Calculated mean nearest-neighbour distance and formation energy of crystals of two elements

Listed here are the mean nearest-neighbour distance and formation energy of 11 crystals of two elements, as obtained from PET-OMat-S calculations run in UPET. The mean atomic mass is given by the formula of each crystal and was not computed.

```
crystal    structure  mean atomic mass (u)  mean nearest-neighbour distance (Å)  formation energy (eV/atom)
Ti3Mn           Cmmm                    50                                 2.49                       −0.02
Mo3Ge          Pm-3n                    90                                 2.55                       −0.16
Ni3Sn           Pmmn                    74                                 2.56                       −0.17
NbCu2    cubic Laves                    73                                 2.59                        0.10
Ni3Au     Cu3Au type                    93                                 2.61                        0.08
ScCu3         I4/mmm                    59                                 2.70                       −0.17
TiPd5          F-43m                    97                                 2.72                       −0.17
GdPt5         P6/mmm                   189                                 2.76                       −0.69
ErAu            Cmcm                   182                                 2.97                       −0.92
YNb             R-3m                    91                                 3.21                        0.46
LaIn3     Cu3Au type                   121                                 3.39                       −0.51
```

Crystals with a higher mean atomic mass mostly have a larger mean nearest-neighbour distance as well. The tendency does not hold for Mo3Ge and ScCu3. With 90 u against 59 u, Mo3Ge has the higher mean atomic mass, but with 2.55 Å against 2.70 Å, its mean nearest-neighbour distance is smaller. Of the crystals in the table, LaIn3 has the largest mean nearest-neighbour distance (3.39 Å) and Ti3Mn the smallest (2.49 Å). Compare Mo3Ge and YNb. Their mean atomic mass is close (90 u against 91 u), their mean nearest-neighbour distance is not (2.55 Å against 3.21 Å).